# Data on band gap, surface energy and ionisation energy for films that contain zinc

The table lists band gap, surface energy and ionisation energy for 16 films that contain zinc, calculated with HSE06 in the unnamed code.

| crystal | crystal structure | film | band gap (eV) | surface energy (J/m²) | ionisation energy (eV) |
|---|---|---|---|---|---|
| ZnGeO3(10-11) | R-3 | 8.2 Å | 3.581 | 1.373 | 8.2 |
| ZnAlNO(100) | Pca2_1 | 5.5 Å | 3.300 | 1.346 | 6.0 |
| Mg2ZnCd2S5(100) | Imm2 | 8.0 Å | 3.266 | 0.483 | 6.7 |
| ZrZnN2(11-20) | P3m1 | 8.2 Å | 3.208 | 1.571 | 4.9 |
| TaZn2N3(100) | Cmc2_1 | 4.9 Å | 3.168 | 1.054 | 6.0 |
| Zn2BeTeSe2(11-20) | P3m1 | 8.0 Å | 2.994 | 0.364 | 6.2 |
| Zn2Cd2SeS3(11-20) | R3m | 10.0 Å | 2.679 | 0.364 | 6.5 |
| ZnGaAgSe3(010) | Cm | 8.0 Å | 2.486 | 0.257 | 6.2 |
| Zn4BeTe2Se3(100) | Imm2 | 6.1 Å | 2.225 | 0.337 | 5.8 |
| ZnP2(100) | Pna2_1 | 9.2 Å | 2.061 | 0.534 | 5.3 |
| HgZnTe2(110) | I-42d | 13.4 Å | 1.590 | 0.196 | 5.5 |
| ZnInAsSe(11-20) | R3m | 16.7 Å | 1.536 | 0.415 | 5.6 |
| Ba2ZnAsN(010) | P2_1/m | 4.1 Å | 1.341 | 0.491 | 2.6 |
| Sr2ZnAsP(110) | Cmc2_1 | 12.2 Å | 1.251 | 0.901 | 3.0 |
| ZnAl4As4Se(11-20) | R3m | 6.0 Å | 1.040 | 0.772 | 5.8 |
| Zn2GeSnAs4(100) | I-4 | 14.4 Å | 0.874 | 0.865 | 5.4 |

Zn2GeSnAs4(100) has the smallest band gap in the table, at 0.874 eV. The largest band gap, 3.581 eV, is found for ZnGeO3(10-11). Where the ionisation energy is higher, the band gap is mostly larger as well. An exception is ZnAl4As4Se(11-20): its ionisation energy is higher than that of ZrZnN2(11-20) (5.8 eV against 4.9 eV), but its band gap is smaller (1.040 eV against 3.208 eV). For ZnP2(100) and Zn2GeSnAs4(100), the ionisation energy is 5.3 eV and 5.4 eV respectively, nearly the same, whereas the band gap is 2.061 eV and 0.874 eV. Among the 5 crystals that contain arsenic, the band gap averages 1.208 eV. The other crystals average 2.778 eV.